**Maximum shift of a host atom and maximum gap near the Fermi level of phosphorus interstitials in crystals that contain phosphorus**

The table lists maximum shift of a host atom and maximum gap near the Fermi level for 10 phosphorus interstitials in crystals that contain phosphorus, calculated with PBEsol in VASP 6.6.1.

\begin{tabular}{lrrrr}
\hline
crystal & crystal structure & defect & max. shift of a host atom (Å) & max. gap near the Fermi level (eV) \\
\hline
Cd2PI & P3m1 & P interstitial, cell of 37 atoms & 1.96 & 0.291 \\
GaPO4 & I-4 & P interstitial, cell of 31 atoms & 1.74 & 2.009 \\
LiCoPO4 & I-4 & P interstitial, cell of 36 atoms & 1.60 & 0.385 \\
Al2Ga2AsP3 & R3m & P interstitial, cell of 33 atoms & 1.32 & 0.251 \\
CuP2 & P2\_1/c & P interstitial, cell of 25 atoms & 1.31 & 0.206 \\
GaP & wurtzite & P interstitial, cell of 37 atoms & 1.24 & 0.265 \\
Al3InP4 & P-43m & P interstitial, cell of 33 atoms & 1.04 & 1.044 \\
GaBP2 & P3m1 & P interstitial, cell of 37 atoms & 0.91 & 0.231 \\
InP & zinc blende & P interstitial, cell of 33 atoms & 0.89 & 0.536 \\
Na2PS3 & C2/m & P interstitial, cell of 37 atoms & 0.16 & 0.959 \\
\hline
\end{tabular}

Of all entries, the P interstitial in GaPO4 shows the largest maximum gap near the Fermi level (2.009 eV) and the P interstitial in CuP2 the smallest (0.206 eV). Sorting by maximum shift of a host atom gives no recognisable pattern in maximum gap near the Fermi level.